For 7 crystals that contain iron, the degree of spin polarisation near the Fermi level and net spin moment per atom were obtained from PBEsol calculations carried out with FLEUR, and the results are collected in the following table. The mean atomic mass given in the table is derived from the composition rather than from the calculations.

```
crystal            mean atomic mass (u)  degree of spin polarisation (%)  net moment per atom (μB)
AlGaFe4B4 (Cmmm)                  36.33                            10.11                      0.47
MnFePb4 (I422)                   156.60                            31.04                      0.90
FeNi3 (Pmmn)                      57.98                            60.06                      1.14
Mn3Zn4Fe (P4/mmm)                 60.27                            40.56                      1.32
Fe3Ni2 (R-3m)                     56.98                            62.76                      1.81
Fe4Co2NiPt (Amm2)                 74.38                            59.68                      1.89
Fe2Pd (P-3m1)                     72.70                            72.29                      1.93
```

At the upper end of the range of net spin moments per atom stands Fe2Pd with 1.93 μB, and at the lower end AlGaFe4B4 with 0.47 μB. A higher degree of spin polarisation near the Fermi level is usually accompanied by a larger net spin moment per atom in this table.

Not every crystal fits. FeNi3 has a higher degree of spin polarisation near the Fermi level than Mn3Zn4Fe (60.06 % against 40.56 %), but a smaller net spin moment per atom (1.14 μB against 1.32 μB). A similar degree of spin polarisation near the Fermi level does not imply a similar net spin moment per atom: FeNi3 and Fe4Co2NiPt have degrees of spin polarisation near the Fermi level of 60.06 % and 59.68 % but net spin moments per atom of 1.14 μB and 1.89 μB.